The table below lists bulk modulus and density for 12 crystals of space group Pm that contain tungsten, calculated with PET-OMat-S in UPET.

<table>
<tr><th>crystal</th><th>bulk modulus (GPa)</th><th>density (g/cm³)</th></tr>
<tr><td>HfW2MoN4</td><td>334</td><td>13.6</td></tr>
<tr><td>HfTa2WSi4</td><td>195</td><td>11.2</td></tr>
<tr><td>Nb2W3C2N3</td><td>354</td><td>12.4</td></tr>
<tr><td>TiNb5CrWC4</td><td>226</td><td>8.2</td></tr>
<tr><td>HfNb2WSi4</td><td>183</td><td>8.8</td></tr>
<tr><td>HfV2WSi4</td><td>177</td><td>8.2</td></tr>
<tr><td>Co3W3Si2GeSn</td><td>184</td><td>11.0</td></tr>
<tr><td>Co2Cu3IrWMo</td><td>208</td><td>12.6</td></tr>
<tr><td>Ta2WCN2</td><td>311</td><td>14.1</td></tr>
<tr><td>TiAl2Co2W</td><td>167</td><td>8.3</td></tr>
<tr><td>Hf3W3Mo2N8</td><td>318</td><td>13.4</td></tr>
<tr><td>Ru3W3P2</td><td>236</td><td>13.1</td></tr>
</table>

Down the group the density increases step by step: HfV2WSi4 8.2 g/cm³, HfNb2WSi4 8.8 g/cm³, HfTa2WSi4 11.2 g/cm³. There is a tendency for density and bulk modulus to go up together, with some exceptions. Compare Co3W3Si2GeSn and TiNb5CrWC4: density 11.0 g/cm³ and 8.2 g/cm³, bulk modulus 184 GPa and 226 GPa. Here the crystal with the higher density has the lower bulk modulus, against the trend. Among the 4 crystals that contain nitrogen, the mean density is 13.4 g/cm³, compared with 10.2 g/cm³ for the remaining ones.